Below you'll find the effective hole mass and minimum direct gap of 7 crystals of two elements. Everything was calculated in PySCF 2.15.1 at the PW91 level. The atomic positions and cells were relaxed with PBEsol first.

```
crystal    structure  hole mass (mₑ)  minimum direct gap (eV)
SiC      zinc blende           0.504                     4.76
TlCl       CsCl type           0.362                     1.86
AlP      zinc blende           0.352                     3.26
TlBr       CsCl type           0.315                     1.64
AlAs        wurtzite           0.292                     1.83
GaP      zinc blende           0.205                     1.80
InP      zinc blende           0.117                     0.60
```

In most cases, a crystal with a larger effective hole mass also has a larger minimum direct gap. TlCl and AlP don't follow the trend. The effective hole mass of TlCl is 0.362 mₑ, that of AlP 0.352 mₑ, yet TlCl has the smaller minimum direct gap: 1.86 eV against 3.26 eV.